Computed values of effective electron mass, minimum direct gap and effective hole mass for crystals of three elements

The 10 crystals of three elements in the table below are compared by their effective electron mass, minimum direct gap and effective hole mass, which were computed with VASP 6.6.1 at the r2SCAN level.

```
crystal                   electron mass (mₑ)  minimum direct gap (eV)  hole mass (mₑ)
YB3O6 (Ibam)                            0.95                    5.881             2.3
ZrP2S6 (Fdd2)                           1.86                    2.437             1.6
Ag3PS4 (Pmn2_1)                         0.25                    1.592             1.0
YGaO3 (cubic perovskite)                0.51                    3.991             0.8
Sn4Se3S5 (R3m)                          0.37                    0.992             0.7
Mg3AsP (Cmme)                           0.30                    1.022             0.5
Cd2SeS (I2_12_12_1)                     0.12                    1.238             0.3
In2CdSe4 (I-4)                          0.15                    1.447             0.3
ZnPb2S3 (Immm)                          0.25                    1.481             0.3
Sr2AuP (Heusler)                        0.17                    1.265             0.2
```

The effective electron mass ranges from 0.12 mₑ for Cd2SeS, which has the smallest effective electron mass, up to 1.86 mₑ for ZrP2S6, which has the largest effective electron mass. Crystals with a larger effective electron mass tend to have a larger effective hole mass as well, although this is a general tendency and not a strict rule. One exception can be seen when comparing Sn4Se3S5 with Ag3PS4. Although Sn4Se3S5 has the larger effective electron mass (0.37 mₑ against 0.25 mₑ), its effective hole mass of 0.7 mₑ is smaller than that of Ag3PS4, which is 1.0 mₑ. The crystals Sr2AuP and Cd2SeS break the pattern as well, since Sr2AuP combines the larger effective electron mass of the two (0.17 mₑ vs. 0.12 mₑ) with a smaller effective hole mass (0.2 mₑ vs. 0.3 mₑ).